The table below lists the mean nearest-neighbour distance and density I have calculated so far for 10 crystals that contain cobalt, using revPBE in VASP 6.6.1. The mean atomic mass in the table is not a calculated result. It follows directly from the formula of each crystal.

\begin{tabular}{lrrr}
\hline
crystal & mean atomic mass (u) & mean nearest-neighbour distance (Å) & density (g/cm³) \\
\hline
CoSi2 (fluorite) & 38.37 & 2.328 & 4.9 \\
Al2CoCu (I4/mmm) & 44.11 & 2.506 & 5.8 \\
Al2CoRu (I4/mmm) & 53.49 & 2.548 & 6.9 \\
CoMoSi (half-Heusler) & 60.99 & 2.410 & 7.1 \\
CoBiO3 (P4mm) & 63.18 & 1.979 & 8.6 \\
Co2Ge (P6\_3/mmc) & 63.50 & 2.388 & 9.0 \\
TiCo2Mo (Heusler) & 65.42 & 2.610 & 7.9 \\
Al2CoIr (I4/mmm) & 76.28 & 2.559 & 9.8 \\
CoAg (WC type) & 83.40 & 2.735 & 9.2 \\
TaCo2Ir (P4/mmm) & 122.76 & 2.655 & 15.3 \\
\hline
\end{tabular}

As far as I can see, the mean atomic mass tends to follow the mean nearest-neighbour distance: where the mean nearest-neighbour distance is larger, the mean atomic mass is usually higher too. I note an exception in Al2CoCu compared with CoBiO3: its mean nearest-neighbour distance is larger (2.506 Å versus 1.979 Å), while its mean atomic mass is lower (44.11 u versus 63.18 u).

I see a further case with Al2CoRu and Co2Ge: Al2CoRu has the larger mean nearest-neighbour distance (2.548 Å, compared with 2.388 Å for Co2Ge), but its mean atomic mass is lower, at 53.49 u against 63.50 u. Among these results, CoBiO3 has the smallest mean nearest-neighbour distance (1.979 Å) and CoAg the largest mean nearest-neighbour distance (2.735 Å).